For this numerical experiment the Fermi velocity and lattice parameter a of 13 crystals of the CsCl type were calculated with WC, using GPAW 26.7.0, and the results are collected in the following table.

```
crystal  mean Fermi velocity (×10⁵ m/s)  a (Å)
NiRu                               4.19  2.887
FeRh                               3.03  2.979
CoRu                               3.20  2.896
ZrRh                               5.55  3.262
LiPb                              14.14  3.523
HfCo                               3.65  3.130
CoPt                               2.39  2.981
MgIn                              14.40  3.564
SnSe                               7.55  3.605
TiCu                               2.91  3.046
ZnO                                1.47  2.646
MgMn                               2.73  3.147
LiHg                              12.06  3.286
```

The calculated lattice parameter a reaches its largest value for SnSe, namely 3.605 Å, and its smallest for ZnO, namely 2.646 Å. On the whole, the Fermi velocity is higher where the lattice parameter a is larger, even if not every pair of crystals follows this pattern. An exception to the trend appears when MgMn is compared with NiRu. The lattice parameter a of MgMn, 3.147 Å, is larger than that of NiRu, 2.887 Å, and still its Fermi velocity is lower, 2.73 ×10⁵ m/s against 4.19 ×10⁵ m/s. The comparison of ZrRh with LiHg shows that a similar lattice parameter a (3.262 Å and 3.286 Å) can go along with a distinctly different Fermi velocity (5.55 ×10⁵ m/s and 12.06 ×10⁵ m/s).